For 9 point defects in crystals that contain oxygen, the distance to the site's neighbours and change in volume per atom below were calculated with rigid-ion Morse in LAMMPS.

```
crystal     crystal structure                      defect  mean distance to neighbours (Å)  change in volume (%)
Ba2SiO4                  Pnma  Sn-doped, cell of 28 atoms                           1.8794                   4.8
Mg2SiO4                spinel  Sn-doped, cell of 56 atoms                           1.9086                   2.5
CaAl2O4                P2_1/m  Sr-doped, cell of 28 atoms                           2.5061                   2.1
MgZnO2                   R-3m  Ni-doped, cell of 28 atoms                           2.0973                   0.1
MgO                 rock salt  Ni-doped, cell of 54 atoms                           2.1087                  −0.1
Al2Co3GeO8               Imm2  Ni-doped, cell of 28 atoms                           2.0545                  −0.2
BaZrO3       cubic perovskite  Sr-doped, cell of 40 atoms                           2.9463                  −0.4
Ba2ZrSnO6              P4/mmm  Sr-doped, cell of 30 atoms                           2.9220                  −0.5
ZrGeO4                 I4_1/a  Si-doped, cell of 24 atoms                           1.6493                  −1.3
```

At 2.9463 Å, the distance to the site's neighbours of Sr-doped BaZrO3 is the largest. At 1.6493 Å, that of Si-doped ZrGeO4 is the smallest. No clear link between distance to the site's neighbours and change in volume per atom appears in these data.